# Crystals of two elements, Fermi velocity, mean nearest-neighbour distance and density of states near the Fermi level

Calculated with vdW-DF-cx in SIESTA 5.4.2, the Fermi velocity, mean nearest-neighbour distance and density of states near the Fermi level of 16 crystals of two elements are listed here. The mean atomic mass is not a calculated result but follows from the formula.

| crystal | mean atomic mass (u) | mean Fermi velocity (×10⁵ m/s) | mean nearest-neighbour distance (Å) | DOS within 0.2 eV of the Fermi level (states/eV per atom) |
|---|---|---|---|---|
| BiTe (R-3m) | 168.29 | 11.7 | 3.2359 | 0.626 |
| In2Tl (P6/mmm) | 144.67 | 10.6 | 3.1744 | 0.475 |
| LuAg (CsCl type) | 141.42 | 6.3 | 3.0363 | 0.529 |
| NaSi (CsCl type) | 25.54 | 11.2 | 2.9907 | 0.421 |
| InSe (zinc blende) | 96.90 | 5.2 | 2.8379 | 0.545 |
| NbW (Cmme) | 138.37 | 6.4 | 2.7433 | 0.634 |
| WMo2 (Fmmm) | 125.25 | 7.3 | 2.7233 | 0.579 |
| NbAs (WC type) | 83.91 | 3.3 | 2.6290 | 0.197 |
| HfS (NiAs type) | 105.28 | 5.1 | 2.5969 | 0.289 |
| Cu2Ag (P-3m1) | 78.32 | 11.6 | 2.5625 | 0.280 |
| NbS (NiAs type) | 62.48 | 5.3 | 2.5132 | 0.680 |
| TaS2 (R3m) | 81.69 | 2.8 | 2.4694 | 0.746 |
| CoCu2 (I4/mmm) | 62.01 | 3.5 | 2.4659 | 0.845 |
| VS2 (CdI2 type) | 38.35 | 3.3 | 2.3496 | 0.716 |
| LuH2 (fluorite) | 59.00 | 7.2 | 2.1519 | 0.191 |
| CuO (P4_2/mmc) | 39.77 | 3.1 | 1.9415 | 0.537 |

BiTe has the largest mean nearest-neighbour distance in the table, 3.2359 Å. The smallest belongs to CuO, with 1.9415 Å. As a rule, though not in every case, the crystals with a higher mean atomic mass also have a larger mean nearest-neighbour distance. An exception is TaS2. Its mean atomic mass, 81.69 u, is higher than that of NaSi, 25.54 u, but its mean nearest-neighbour distance, 2.4694 Å, is smaller than the 2.9907 Å of NaSi.